Calculations with PET-OMat-S in UPET give the minimum optical phonon frequency, elastic constant C13 and elastic constant C12 shown here. The set holds 21 crystals that contain gallium.

| crystal | structure | min. optical phonon at Γ (cm⁻¹) | C13 (GPa) | C12 (GPa) |
|---|---|---|---|---|
| AlGa2Sb2N | P3m1 | 20.6 | 37 | 119.79 |
| GaBP2 | P-4m2 | 171.4 | 70 | 39.49 |
| MnGa2Ir | P4/mmm | 91.7 | 109 | 60.30 |
| Ga5Sb4As | R3m | 33.0 | 21 | 27.16 |
| Mn6GaBi | P-6m2 | 85.2 | 38 | 71.49 |
| YAlGa2N4 | P-42m | 163.7 | 116 | 119.63 |
| GaCu6Bi | P-6m2 | 58.6 | 90 | 79.48 |
| NbGa2Ru | I-4m2 | 98.3 | 133 | 169.34 |
| Ga2InCuTe4 | I-42m | −65.7 | 27 | 35.41 |
| GaFe6Sn | P-6m2 | 117.4 | 67 | 80.86 |
| Ga2Fe3Co3C | P4mm | 131.3 | 137 | 91.30 |
| Al2GaIn2As5 | R3m | 34.2 | 30 | 34.91 |
| GaNi6Si2 | P-62m | 123.5 | 147 | 152.93 |
| GaAlN2 | P4/mmm | 220.3 | 149 | 9.12 |
| Mn2GaAg4Sn | R-3m | 43.4 | 57 | 73.75 |
| TaGaSi | P3_212 | 85.9 | 92 | 53.94 |
| Al2Ga3InP6 | P-4m2 | 60.0 | 54 | 27.42 |
| Ga2PCl | R-3m | −107.5 | 36 | 36.82 |
| YGaN2 | P-4m2 | 160.9 | 98 | 52.67 |
| Al4GaCu5 | P4/mmm | 66.1 | 106 | 109.44 |
| Sr2GaAsN4 | P4mm | 91.7 | 49 | 138.04 |

Elastic constant C13 and minimum optical phonon frequency tend to move together. Where the elastic constant C13 is higher, the minimum optical phonon frequency is mostly higher. One exception is NbGa2Ru compared with GaBP2. The elastic constant C13 of NbGa2Ru is higher (133 GPa against 70 GPa). Its minimum optical phonon frequency, 98.3 cm⁻¹, is still lower than the 171.4 cm⁻¹ of GaBP2. Split the table in two. The 3 crystals that contain indium average 9.5 cm⁻¹ in minimum optical phonon frequency, the others 92.0 cm⁻¹. Some entries in the table are negative. These are imaginary frequencies, written with a minus sign. They tell us that the structure is unstable as given. Keep in mind one limit. These calculations cannot tell whether every crystal here can be made. Some of them exist only on paper.